# Point defects in crystals that contain tin, maximum shift of a host atom and density of states near the Fermi level

For 11 point defects in crystals that contain tin I calculated the maximum shift of a host atom and density of states near the Fermi level with PBEsol, using VASP 6.6.1. The results are in the table below.

| crystal | crystal structure | defect | max. shift of a host atom (Å) | DOS within 0.4 eV of the Fermi level (states/eV per atom) |
|---|---|---|---|---|
| Sc2Ni2Sn | P4/mbm | Sn-on-Ni antisite, cell of 30 atoms | 0.203 | 0.61 |
| LiCdPtSn | F-43m | Pt vacancy, cell of 31 atoms | 0.144 | 0.26 |
| SrSnP | P4/nmm | Sn interstitial, cell of 25 atoms | 1.263 | 0.24 |
| Si2Ge5Sn | P3m1 | Sn vacancy, cell of 31 atoms | 0.637 | 0.24 |
| Si2Sn3 | R-3m | Si vacancy (next to 4 Sn), cell of 29 atoms | 1.834 | 0.23 |
| Si3Sn | C2/m | Sn-on-Si antisite (site 2 of 3), cell of 32 atoms | 0.245 | 0.20 |
| Sn | diamond | Cu interstitial, cell of 33 atoms | 0.039 | 0.16 |
| SiGe7Sn4 | P3m1 | Si-on-Ge antisite (site 7 of 7), cell of 36 atoms | 0.040 | 0.15 |
| Si2Sn | P3m1 | Si-on-Sn antisite (site 2 of 4), cell of 36 atoms | 0.192 | 0.10 |
| Si3Ge2Sn2C3 | P3m1 | Si-on-Ge antisite (3-fold site), cell of 30 atoms | 0.034 | 0.09 |
| Si5GeSnC5 | Cm | Si vacancy (site 5 of 5), cell of 35 atoms | 1.791 | 0.04 |

Between maximum shift of a host atom and density of states near the Fermi level there is no clear pattern in this table.